Calculated band gap, density and mean nearest-neighbour distance of crystals with the zinc-blende structure

For 8 crystals with the zinc-blende structure, the table gives the band gap, density and mean nearest-neighbour distance. These are calculated values, obtained with revPBE+D3(BJ) in CP2K 2026.2. The mean atomic mass is not a result of the calculations. It follows directly from the formula.

```
crystal  mean atomic mass (u)  band gap (eV)  density (g/cm³)  mean nearest-neighbour distance (Å)
AlN                     20.49            3.4            3.345                                1.877
GeC                     42.32            1.8            5.936                                1.974
ZnO                     40.69            0.8            5.581                                1.989
GaAs                    72.32            0.5            5.314                                2.449
ZnTe                    96.49            1.4            5.751                                2.625
AlSb                    74.37            1.3            4.348                                2.642
CdTe                   120.00            0.8            5.836                                2.810
HgTe                   164.09            0.0            7.783                                2.833
```

Of all the crystals listed, HgTe has the largest mean nearest-neighbour distance (2.833 Å) and AlN the smallest (1.877 Å). The mean atomic mass and the mean nearest-neighbour distance tend to move in the same direction here, so crystals with a higher mean atomic mass generally have a larger mean nearest-neighbour distance. Compare GeC and ZnO. The mean atomic mass is higher for GeC (42.32 u against 40.69 u), but the mean nearest-neighbour distance of GeC is smaller (1.974 Å against 1.989 Å), contrary to the trend. Along ZnTe 2.625 Å, CdTe 2.810 Å, HgTe 2.833 Å, where one element moves down its group and the rest stays the same, the mean nearest-neighbour distance goes up at every step.

revPBE+D3(BJ) tends to underestimate band gaps compared with measurements.